This table holds calculated values of the maximum shift of a host atom and defect formation energy for 10 point defects in crystals that contain magnesium. All calculations used SevenNet-l3i5+D3(BJ) and were run in SevenNet.

```
crystal     crystal structure                                                      defect  max. shift of a host atom (Å)  defect formation energy (eV)
Mg4ZnO5                  R-3m                  Mg vacancy (site 1 of 2), cell of 39 atoms                           0.11                           8.0
Mg3ZnF8                  Immm                   F vacancy (site 1 of 3), cell of 35 atoms                           0.25                           6.7
Mg3Zn4SeS6                 Cm                  Mg vacancy (site 1 of 3), cell of 27 atoms                           0.19                           5.5
MgZn2O3                  P3m1                   O vacancy (site 5 of 6), cell of 35 atoms                           0.26                           4.6
LiMg6GaO8              P4/mmm           Ga-on-Mg antisite (site 3 of 3), cell of 32 atoms                           0.10                           3.8
Mg2ZnCdO4                Pmm2                                Zn vacancy, cell of 31 atoms                           0.22                           3.6
Mg2H2O3                 P-3m1                                 H vacancy, cell of 27 atoms                           0.37                           2.8
Mg3HgSe2S2               Pmm2  S-on-Se antisite (next to 2 Hg and 2 Mg), cell of 32 atoms                           0.11                          -0.4
MgCl2                    R-3m                           Li interstitial, cell of 37 atoms                           0.09                          -1.5
MgSn3O4                  Pmm2           Mg-on-Sn antisite (site 2 of 2), cell of 32 atoms                           0.18                          -1.9
```

The H vacancy in Mg2H2O3 has the largest maximum shift of a host atom in the table, 0.37 Å, and the Li interstitial in MgCl2 the smallest, 0.09 Å. In this table, the maximum shift of a host atom and the defect formation energy show no clear relation. Keep in mind that these are neutral defects, and that their energies assume atoms are exchanged with the pure elements.